For 14 crystals that contain nitrogen, the formation energy, minimum direct gap and volume per atom were calculated in CP2K with PBE+D3(BJ). The results are tabulated here. Mean atomic mass: from the formula, not computed.

```
crystal     structure  mean atomic mass (u)  formation energy (eV/atom)  minimum direct gap (eV)  volume per atom (Å³)
LiSiNO         Pca2_1                    16                     -1.9706                    5.853                  9.75
MgSiN2         Pna2_1                    20                     -1.2878                    4.518                 10.68
AlBPN             R3m                    21                     -0.8430                    1.796                 11.38
MgGeN2         Pna2_1                    31                     -0.6461                    2.701                 12.04
SiGeN2            R3m                    32                     -0.5697                    2.196                 13.17
Si3Ge2SnN8         Pm                    33                     -0.4963                    2.673                 12.03
Ge2N2O         Cmc2_1                    38                     -0.4778                    2.873                 13.86
LiSnNO         Pca2_1                    39                     -0.9358                    1.631                 13.14
Ge3N4           I-43d                    39                     -0.0721                    1.679                 11.53
AlGaIn2N4         R3m                    48                     -0.4162                    0.280                 13.44
InB5Sb3N3          C2                    48                      0.2366                    0.613                 18.82
GeSn5N8            Pm                    56                      0.2972                    0.238                 15.98
SiPbN2            R3m                    66                     -0.1751                    1.412                 15.17
BaSnNCl           R3m                    76                     -0.8991                    1.640                 24.95
```

For BaSnNCl the volume per atom is 24.95 Å³, the largest volume per atom listed. For LiSiNO it is 9.75 Å³, the smallest volume per atom listed. In most cases, the volume per atom is larger where the mean atomic mass is higher. Compare Ge3N4 and SiGeN2: mean atomic mass 39 u against 32 u, volume per atom 11.53 Å³ against 13.17 Å³. Despite the higher mean atomic mass, Ge3N4 has the smaller volume per atom.